**Calculated formation energy and band gap for crystals that contain rubidium**

We calculated formation energy and band gap for 14 crystals that contain rubidium with r2SCAN+D3(BJ) in VASP, and the results are collected in the table below. The mean atomic mass column is worked out from the formula and is not an output of the calculations.

```
crystal,formation energy (eV/atom),mean atomic mass (u),band gap (eV)
RbAu5 (P6/mmm),-0.195,178.39,0.000
RbN3 (P4/mmm),-0.254,31.87,4.239
Rb2KAu3Sb2 (R-3m),-0.508,130.56,1.326
RbK2Au3Sb2 (R3m),-0.514,124.76,1.252
Rb3Au3Sb2 (R-3m),-0.528,136.35,1.326
RbAg2PS4 (I-42m),-0.647,57.55,1.616
RbK3Se2Br6Cl6 (R3m),-1.279,58.49,2.198
RbKSeBr3Cl3 (R3m),-1.289,61.07,2.226
Rb3KSe2Br6Cl6 (R3m),-1.300,63.64,2.255
Rb2SeBr3Cl3 (R-3m),-1.311,66.22,2.269
Rb2CaH2Cl2 (P4/mmm),-1.491,40.56,4.193
CsRb2I3 (P-3m1),-1.930,114.09,4.320
Cs2RbI3 (P-3m1),-1.955,122.00,4.434
Rb2CdCl2F2 (P4/mmm),-2.364,56.03,4.082
```

The highest formation energy in the table belongs to RbAu5, at -0.195 eV/atom, and the lowest to Rb2CdCl2F2, at -2.364 eV/atom. Sorting by formation energy mostly sorts by band gap in reverse: crystals with a higher formation energy generally show a smaller band gap. RbN3 and RbK3Se2Br6Cl6 are a case where it does not hold. RbN3 has -0.254 eV/atom for formation energy and RbK3Se2Br6Cl6 has -1.279 eV/atom, yet the band gap of RbN3 is larger, at 4.239 eV against 2.198 eV.